Here are calculated density and elastic constant C13 for 8 crystals that contain arsenic. The calculations were done with SevenNet-0+D3(BJ) in SevenNet.

| crystal | structure | density (g/cm³) | C13 (GPa) |
|---|---|---|---|
| AlGa3Sb2As2 | P3m1 | 5.1 | 36.81 |
| Al2SbAs | P-4m2 | 4.1 | 52.80 |
| Al2AsP | P-4m2 | 3.1 | 73.65 |
| ZnAlAsSe | R3m | 4.5 | 44.28 |
| Al3As2P | I-4m2 | 3.3 | 67.59 |
| BaInAs | P3m1 | 5.7 | 30.48 |
| SbAsTe2S | R3m | 6.0 | 29.68 |
| SiPbAs2 | R3m | 6.0 | 26.74 |

Of the entries, 5 contain aluminium. Their mean density is 4.0 g/cm³, while the other crystals come to 5.9 g/cm³. Where the density is higher, the elastic constant C13 is usually lower.